# Formation energy and lattice parameter a for a set of crystals of space group Fmm2 that contain copper

Here are 6 crystals of space group Fmm2 that contain copper with their formation energy and lattice parameter a, all calculated with PBE in CP2K.

| crystal | formation energy (eV/atom) | a (Å) |
|---|---|---|
| Al3NiCu2 | -0.1547 | 4.886 |
| Al3CoCu2 | -0.0792 | 4.741 |
| Al3Cu2Rh | -0.2809 | 4.712 |
| Al3Cu2Ru | -0.1876 | 4.706 |
| Al3Cu2Pt | -0.3208 | 4.705 |
| Al3Cu2Ir | -0.2455 | 4.654 |

The lattice parameter a is largest for Al3NiCu2, at 4.886 Å, and smallest for Al3Cu2Ir, at 4.654 Å. Crystals with a higher formation energy mostly have a larger lattice parameter a as well, though not without exception. Against this tendency, Al3CoCu2 has a higher formation energy than Al3NiCu2 (-0.0792 eV/atom against -0.1547 eV/atom) and yet a smaller lattice parameter a (4.741 Å against 4.886 Å).